For 7 crystals that contain indium, the elastic constant C33 and effective electron mass were calculated with optB88-vdW using SIESTA and are given below.

| crystal | C33 (GPa) | electron mass (mₑ) |
|---|---|---|
| InF3 (R-3c) | 83 | 0.51 |
| Y2InN3 (P-3m1) | 293 | 0.42 |
| GaInS2 (P-6m2) | 44 | 0.14 |
| Mg2InAgSe4 (I-42m) | 54 | 0.14 |
| GaInS2 (R3m) | 37 | 0.13 |
| Ga3InSe2S2 (P3m1) | 41 | 0.11 |
| In2SeS (R3m) | 40 | 0.08 |

In general, the effective electron mass is larger where the elastic constant C33 is higher. The tendency fails for Y2InN3 and InF3. Although Y2InN3 has the higher elastic constant C33, 293 GPa against 83 GPa, its effective electron mass of 0.42 mₑ is smaller than the 0.51 mₑ of InF3.